The table gives the distance to the site's neighbours and change in volume per atom calculated for 11 point defects in crystals that contain tantalum. The calculations were performed with the unnamed plane-wave code at the PBEsol level.

```
crystal      crystal structure                      defect  mean distance to neighbours (Å)  change in volume (%)
TaNbV2O10                   Pm                       10% N                            1.655                   0.1
KLaTaFeO6                 P4mm                     16.7% N                            2.000                  -1.7
Ba3Ti2TaO9                Cmmm  Fe-doped, cell of 30 atoms                            2.093                   0.8
Ta4AlC3               P6_3/mmc                    4.17% Ti                            2.192                  -0.5
Ta4NbN5                  P-6m2                        5% C                            2.212                   0.2
TaBiO4                     P-1  Ge-doped, cell of 24 atoms                            2.405                  -0.6
Ta2NbC3                   Immm   S-doped, cell of 30 atoms                            2.447                   2.9
Sr6TaO8                  Fm-3m  Na-doped, cell of 30 atoms                            2.587                  -1.2
Ti2TaCo3                    Cm                      25% Nb                            2.706                   0.0
Ta2W3Si8Ge2               Fmm2                    16.7% Bi                            2.761                   1.7
TiTaSi4                   F222  Mo-doped, cell of 36 atoms                            2.831                  -0.3
```

The change in volume per atom ranges from -1.7 % for KLaTaFeO6 with 16.7% N to 2.9 % for S-doped Ta2NbC3. No consistent trend linking the change in volume per atom to the distance to the site's neighbours can be identified from the values listed. When the crystals are grouped, the 3 that contain niobium show a mean change in volume per atom of 1.1 %, while the remainder show -0.2 %. A similar distance to the site's neighbours does not imply a similar change in volume per atom, as shown by Ge-doped TaBiO4 (2.405 Å, -0.6 %) and S-doped Ta2NbC3 (2.447 Å, 2.9 %).